For 10 crystals that contain titanium, we calculated the band gaps with B3LYP, using the unnamed plane-wave code. The results are collected in the table that follows. These calculations start from structures that had already been relaxed, using PBE rather than the method applied here. Only the mean atomic mass does not come from the calculations, since it is determined by the formula.

| crystal | structure | band gap (eV) | mean atomic mass (u) |
|---|---|---|---|
| Li2TiF6 | P4_2/mnm | 6.82 | 19.5 |
| HfTiO4 | C2/m | 5.04 | 48.4 |
| TiO2 | Pnma | 4.81 | 26.6 |
| TiO2 | P4_2/nmc | 4.30 | 26.6 |
| BaSrHfTiO6 | F-43m | 4.29 | 54.7 |
| CaTi2PbO6 | P4/mmm | 3.66 | 43.9 |
| SrCaTi4Pb2O12 | I4/mmm | 3.64 | 46.3 |
| SrTi2PbO6 | P4/mmm | 3.62 | 48.7 |
| BaSrTi2O6 | I4mm | 3.61 | 41.7 |
| TiO2 | P4_2/mnm | 3.61 | 26.6 |

SrCaTi4Pb2O12 and TiO2 (P4_2/mnm) are a near match in band gap (3.64 eV and 3.61 eV) but not in mean atomic mass, which is 46.3 u for SrCaTi4Pb2O12 and 26.6 u for TiO2 (P4_2/mnm). Among these crystals, no consistent link between the band gap and the mean atomic mass stands out. The 3 crystals that contain lead have a mean band gap of 3.64 eV, while the rest average 4.64 eV.